The table below lists the maximum gap near the Fermi level and maximum shift of a host atom of 11 point defects in crystals that contain magnesium. All values were calculated with r2SCAN in the unnamed code.

| crystal | crystal structure | defect | max. gap near the Fermi level (eV) | max. shift of a host atom (Å) |
|---|---|---|---|---|
| Mg3Zn2O5 | R-3m | Zn-on-Mg antisite (site 1 of 2), cell of 40 atoms | 3.2 | 0.02 |
| Na6MgO4 | P6_3mc | Na interstitial, cell of 45 atoms | 2.7 | 0.51 |
| MgZnO2 | Cmmm | O vacancy (site 1 of 2), cell of 31 atoms | 2.4 | 0.21 |
| MgZn3Cd2O6 | Cm | O vacancy (site 1 of 6), cell of 35 atoms | 1.8 | 0.33 |
| MgZn4O5 | I-4 | Mg-on-Zn antisite, cell of 40 atoms | 1.8 | 0.02 |
| MgZn7O8 | Pm | O vacancy (site 3 of 8), cell of 31 atoms | 1.8 | 0.27 |
| La4MgS6O | P6_3mc | S vacancy (5-fold site), cell of 23 atoms | 1.6 | 0.37 |
| MgZnCd2TeS3 | Pm | Cd-on-Zn antisite, cell of 32 atoms | 1.6 | 0.17 |
| Mg6NiO8 | Fm-3m | O vacancy (6-fold site), cell of 59 atoms | 1.5 | 0.15 |
| MgZnCdO3 | P3m1 | Mg-on-Zn antisite (site 2 of 2), cell of 36 atoms | 0.9 | 0.02 |
| MgZn6Te2Se5 | R3m | Te vacancy (next to 4 Zn), cell of 41 atoms | 0.7 | 0.69 |

In this table, the maximum shift of a host atom and the maximum gap near the Fermi level do not seem to be related in any clear way.